Using VASP with LAK, minimum optical phonon frequency, maximum zone-centre phonon frequency without LO shift and band gap were computed for 6 crystals of space group P4/mmm, and these values make up the table below. The mean atomic mass is not a calculated result: it follows directly from the formula.

```
crystal  min. optical phonon at Γ (cm⁻¹)  max. phonon at Γ, no LO shift (cm⁻¹)  mean atomic mass (u)  band gap (eV)
CaCdO2                            143.45                                   413                 46.12          1.153
ScInN2                            133.94                                   521                 46.95          1.255
ScAlN2                            127.14                                   666                 24.99          1.438
K2IBr                              27.69                                   145                 71.25          4.624
YScN2                            -100.29                                   521                 40.47          0.672
YAlN2                            -333.48                                   621                 35.98          0.922
```

Mean atomic mass and maximum zone-centre phonon frequency without LO shift tend to move in opposite directions here, a higher mean atomic mass mostly coming with a lower maximum zone-centre phonon frequency without LO shift. Against the tendency, ScInN2 combines a higher mean atomic mass than CaCdO2 (46.95 u against 46.12 u) with a maximum zone-centre phonon frequency without LO shift that is higher (521 cm⁻¹ against 413 cm⁻¹).

If only the 3 crystals that contain scandium are taken, the mean maximum zone-centre phonon frequency without LO shift is 569 cm⁻¹. Without them it is 393 cm⁻¹. Of all entries, ScAlN2 shows the highest maximum zone-centre phonon frequency without LO shift (666 cm⁻¹), while K2IBr shows the lowest (145 cm⁻¹). In the table, a negative frequency stands for an imaginary one. An imaginary frequency means that the structure is not stable in this form.